# Table of density and volume per atom for crystals of three elements

Calculated data: density and volume per atom of 11 crystals of three elements. Method: SevenNet-l3i5. Program: SevenNet 0.13.0. The mean atomic mass is given for reference. It follows directly from the formula.

| crystal | structure | density (g/cm³) | mean atomic mass (u) | volume per atom (Å³) |
|---|---|---|---|---|
| TaVN2 | P-6m2 | 10.802 | 65.0 | 9.988 |
| Ta3Al3C5 | P6_3/mmc | 9.141 | 62.2 | 11.294 |
| HfSiO4 | I4_1/amd | 6.819 | 45.1 | 10.982 |
| In2CO | P3m1 | 6.359 | 64.4 | 16.820 |
| CaMg2Sb2 | P-3m1 | 3.807 | 66.4 | 28.981 |
| AgAsSe2 | R-3m | 6.444 | 85.2 | 21.952 |
| Sn2TeN | Pmm2 | 6.927 | 94.8 | 22.716 |
| YAg2P2 | I4/mmm | 6.394 | 73.3 | 19.041 |
| GeSn2C | P-4m2 | 5.988 | 80.5 | 22.329 |
| MnNi3N | P4/mmm | 7.666 | 49.0 | 10.615 |
| Mn5CoPt2 | I4/mmm | 12.050 | 90.5 | 12.467 |

For volume per atom, the top value is 28.981 Å³, for CaMg2Sb2. The bottom value is 9.988 Å³, for TaVN2. There is a tendency here. Crystals with a larger volume per atom usually have a lower density. Compare Sn2TeN with In2CO. Sn2TeN has the larger volume per atom (22.716 Å³ against 16.820 Å³), but its density is higher (6.927 g/cm³ against 6.359 g/cm³). Why is Sn2TeN denser than In2CO with more volume per atom? Its atoms are heavier on average, 94.8 u against 64.4 u.